Calculations with PBE in CP2K 2026.2 gave the density, lattice parameter a and density of states near the Fermi level of 8 crystals of the CsCl type. The table shows the results. The mean atomic mass is set by the formula of each crystal. The calculations do not affect it.

\begin{tabular}{lrrrr}
\hline
crystal & density (g/cm³) & a (Å) & DOS within 0.2 eV of the Fermi level (states/eV per atom) & mean atomic mass (u) \\
\hline
TaRu & 14.743 & 3.1670 & 1.527 & 141.01 \\
AgMo & 10.068 & 3.2273 & 1.391 & 101.91 \\
WSi & 12.375 & 3.0523 & 1.104 & 105.96 \\
LaMg & 4.223 & 4.0036 & 1.079 & 81.61 \\
ReW & 19.869 & 3.1389 & 0.861 & 185.03 \\
AlRu & 7.851 & 3.0031 & 0.815 & 64.03 \\
InPt & 13.995 & 3.3253 & 0.393 & 154.95 \\
AlPt & 12.518 & 3.0883 & 0.345 & 111.03 \\
\hline
\end{tabular}

- The lattice parameter a ranges from 3.0031 Å for AlRu to 4.0036 Å for LaMg.
- The lattice parameter a and the density of states near the Fermi level appear unrelated in this table.
- WSi and AlPt have nearly the same lattice parameter a, 3.0523 Å and 3.0883 Å. Their density of states near the Fermi level differs clearly: 1.104 states/eV per atom against 0.345 states/eV per atom.